Calculated density of states near the Fermi level, formation energy and mean nearest-neighbour distance of crystals that contain tin

The table below collects the density of states near the Fermi level, formation energy and mean nearest-neighbour distance of 6 crystals that contain tin, all of them calculated with LDA in VASP.

```
crystal     structure  DOS within 0.2 eV of the Fermi level (states/eV per atom)  formation energy (eV/atom)  mean nearest-neighbour distance (Å)
Mg2SnPCl3      P4/mmm                                                       0.14                     −1.1611                               2.6710
Mg2SnPBr3      P4/mmm                                                       0.15                     −1.0111                               2.7572
Mg2SnPI3       P4/mmm                                                       0.14                     −0.7261                               2.8866
Cd2SnTeSe2     I4/mmm                                                       0.24                     −0.3418                               2.7773
Mg3Sn        P6_3/mmc                                                       0.46                     −0.1482                               3.0899
Ge7Sn              R3                                                       0.24                      0.1199                               2.4715
```

- The density of states near the Fermi level shows no consistent trend along the series Mg2SnPCl3 0.14 states/eV per atom, Mg2SnPBr3 0.15 states/eV per atom, Mg2SnPI3 0.14 states/eV per atom, in which one element descends its group of the periodic table.
- The density of states near the Fermi level broadly follows the formation energy, so that crystals whose formation energy is higher tend to have a density of states near the Fermi level that is higher too.
- Compare Mg2SnPI3 and Mg2SnPBr3. Although the formation energy of Mg2SnPI3 is higher (−0.7261 eV/atom against −1.0111 eV/atom), its density of states near the Fermi level (0.14 states/eV per atom) is lower than the 0.15 states/eV per atom of Mg2SnPBr3.
- Averaged over the 3 crystals that contain phosphorus, the density of states near the Fermi level comes to 0.14 states/eV per atom, compared with 0.31 states/eV per atom for the remainder.